**Table of density of states near the Fermi level, maximum shift of a host atom and outward shift of the neighbours for silver vacancies**

Here is a table of 18 silver vacancies with their density of states near the Fermi level, maximum shift of a host atom and outward shift of the neighbours, all calculated with PBEsol in VASP 6.6.1.

```
crystal,crystal structure,defect,DOS within 0.4 eV of the Fermi level (states/eV per atom),max. shift of a host atom (Å),mean outward shift of neighbours (Å)
Ag5Pb2O6,P-31m,"Ag vacancy (3-fold site), cell of 25 atoms",0.10,0.1,0.077
BaAg4Sb2,R-3m,"Ag vacancy (10-fold site), cell of 27 atoms",0.21,0.2,-0.068
AgAu2,Immm,"Ag vacancy, cell of 26 atoms",0.25,0.1,-0.041
ZnAg3,Cu3Au type,"Ag vacancy, cell of 31 atoms",0.28,0.1,-0.049
AlCu2Ag2,I4mm,"Ag vacancy (next to 8 Ag and 5 Cu), cell of 24 atoms",0.28,0.2,-0.060
MgCdAg2,Heusler,"Ag vacancy, cell of 31 atoms",0.29,0.1,-0.094
In2Ag9Au,P4/mmm,"Ag vacancy (site 1 of 4), cell of 23 atoms",0.29,0.1,-0.034
AlCu6Ag7,Pm,"Ag vacancy (next to 8 Ag, 2 Al and 2 Cu), cell of 27 atoms",0.30,0.2,-0.053
InAg9AuSn,P4mm,"Ag vacancy (next to 8 Ag and 4 Au), cell of 23 atoms",0.30,0.1,-0.048
InAg3,Cmmm,"Ag vacancy (site 1 of 2), +0.5% biaxial strain in the (110) plane, cell of 31 atoms",0.31,0.1,-0.033
Al3Cu2Ag,P2/m,"Ag vacancy, cell of 35 atoms",0.33,0.1,-0.047
AlAg,P3m1,"Ag vacancy (site 1 of 4), cell of 31 atoms",0.34,0.1,-0.028
Ag3Pt,Cu3Au type,"Ag vacancy, cell of 31 atoms",0.35,0.1,-0.039
Na3In2Ag,Fd-3m,"Ag vacancy, cell of 23 atoms",0.35,0.0,-0.037
Li3Ag,Fm-3m,"Ag vacancy, cell of 31 atoms",0.37,0.2,-0.054
Al6Ag,C2/m,"Ag vacancy, cell of 27 atoms",0.42,0.1,-0.056
YAgAu4,F-43m,"Ag vacancy, cell of 23 atoms",0.45,0.0,0.000
Cu3Ag2Se4,P-43m,"Ag vacancy (site 2 of 2), cell of 35 atoms",0.70,0.3,-0.289
```

The maximum shift of a host atom does not say much about the density of states near the Fermi level here. The two do not follow any clear pattern. The highest density of states near the Fermi level in the table belongs to the Ag vacancy in Cu3Ag2Se4 (0.70 states/eV per atom), and the lowest to the Ag vacancy in Ag5Pb2O6 (0.10 states/eV per atom).